Crystals of space group R32: band gap and effective electron mass

The values of band gap and effective electron mass in this table are calculated, not measured. They come from PBE runs in Quantum ESPRESSO for 8 crystals of space group R32. Before these calculations, each structure had been relaxed with PBEsol. The mean atomic mass needs no calculation. The formula fixes it.

```
crystal	band gap (eV)	mean atomic mass (u)	electron mass (mₑ)
CdSnO3	0.546	55.82	0.16
CdSiO3	1.782	37.70	0.27
ZnSiO3	3.305	28.29	0.32
LaAl2BiO6	2.792	49.78	0.32
MgSiO3	5.153	20.08	0.39
YAlO3	4.267	32.78	0.51
LuYAl2O6	5.420	41.38	1.49
ZrPbBi2O6	1.073	81.24	2.82
```

A higher mean atomic mass usually goes with a smaller band gap here. This is a tendency, not a strict rule. Compare LuYAl2O6 with ZnSiO3. The mean atomic mass of LuYAl2O6 is higher, at 41.38 u versus 28.29 u. Its band gap, at 5.420 eV versus 3.305 eV, is larger all the same.

These results do not settle whether each crystal can be made. Some are purely theoretical.